Each of the 9 point defects in crystals that contain aluminium in the table was calculated with HSE06 using VASP, and the columns give their maximum atomic spin moment and gap between filled and empty levels. The crystal structures used here had been relaxed beforehand with r2SCAN.

<table>
<tr><th>crystal</th><th>crystal structure</th><th>defect</th><th>max. spin moment of an atom (μB)</th><th>gap between filled and empty levels (eV)</th></tr>
<tr><td>AlN</td><td>zinc blende</td><td>Zn-doped, cell of 54 atoms</td><td>0.14</td><td>0.000</td></tr>
<tr><td>InAlSb2</td><td>R3m</td><td>Sb vacancy (next to 3 Al and 1 In), cell of 27 atoms</td><td>0.07</td><td>0.000</td></tr>
<tr><td>AlAs</td><td>wurtzite</td><td>H interstitial, cell of 37 atoms</td><td>0.07</td><td>0.130</td></tr>
<tr><td>Al4Sb2AsP</td><td>R3m</td><td>Sb-on-Al antisite (next to 1 As and 3 P), cell of 32 atoms</td><td>0.00</td><td>0.155</td></tr>
<tr><td>ScAlN2</td><td>P3m1</td><td>Se-doped, cell of 36 atoms</td><td>0.14</td><td>0.234</td></tr>
<tr><td>Al3As2P</td><td>I-4m2</td><td>Al vacancy (next to 4 As), cell of 29 atoms</td><td>0.29</td><td>0.581</td></tr>
<tr><td>InAlN2</td><td>P3m1</td><td>In vacancy (site 1 of 3), cell of 35 atoms</td><td>0.54</td><td>0.591</td></tr>
<tr><td>Cr4AlCuSe8</td><td>F-43m</td><td>C interstitial, cell of 29 atoms</td><td>3.24</td><td>0.743</td></tr>
<tr><td>ZnAl2O4</td><td>spinel</td><td>Ni-doped, cell of 56 atoms</td><td>0.98</td><td>1.214</td></tr>
</table>

Crystals with a larger gap between filled and empty levels tend to have a larger maximum atomic spin moment as well, although the trend is not without exceptions. The Sb-on-Al antisite in Al4Sb2AsP and Zn-doped AlN go against this trend. The Sb-on-Al antisite in Al4Sb2AsP has the larger gap between filled and empty levels of the two (0.155 eV against 0.000 eV), yet its maximum atomic spin moment, 0.00 μB, is smaller than that of Zn-doped AlN, 0.14 μB.